## Values of mean nearest-neighbour distance and band gap for crystals of three elements

We calculated the mean nearest-neighbour distance and band gap of 12 crystals of three elements with MS2, using GPAW, and collected the results in this table. No calculation is needed for the mean atomic mass, since the formula fixes it.

| crystal | structure | mean nearest-neighbour distance (Å) | mean atomic mass (u) | band gap (eV) |
|---|---|---|---|---|
| HfAu2Sn | Heusler | 2.9248 | 172.78 | 0.00 |
| LuNiSb | half-Heusler | 2.6678 | 118.47 | 0.25 |
| KAuSe | Cmcm | 2.7342 | 105.01 | 2.10 |
| TaCu2Ru | P4/mmm | 2.5987 | 102.28 | 0.00 |
| LiIn2Ge | F-43m | 3.0198 | 77.30 | 0.00 |
| Li2GaIr | F-43m | 2.5693 | 68.96 | 0.00 |
| AlIn2P3 | I-4m2 | 2.4653 | 58.26 | 1.80 |
| Ga3AsP2 | P3m1 | 2.3902 | 57.67 | 1.63 |
| ScIn3N4 | P-43m | 2.1248 | 55.68 | 1.10 |
| InHF2 | P4/mmm | 1.9757 | 38.46 | 1.55 |
| SrSiO3 | cubic perovskite | 1.9869 | 32.74 | 3.23 |
| GaB2P3 | I-4m2 | 2.0603 | 30.71 | 0.93 |

The mean nearest-neighbour distance and the mean atomic mass mostly move together, so a larger mean nearest-neighbour distance usually means a higher mean atomic mass. Not every pair fits. The mean nearest-neighbour distance of LiIn2Ge is larger than that of LuNiSb (3.0198 Å against 2.6678 Å), and still the mean atomic mass of LiIn2Ge is lower (77.30 u against 118.47 u). GaB2P3 breaks the pattern too when set against InHF2. Its mean nearest-neighbour distance is larger (2.0603 Å compared with 1.9757 Å), but the mean atomic mass of GaB2P3 (30.71 u) is lower than that of InHF2 (38.46 u). Among these, LiIn2Ge has the largest mean nearest-neighbour distance (3.0198 Å) and InHF2 has the smallest mean nearest-neighbour distance (1.9757 Å).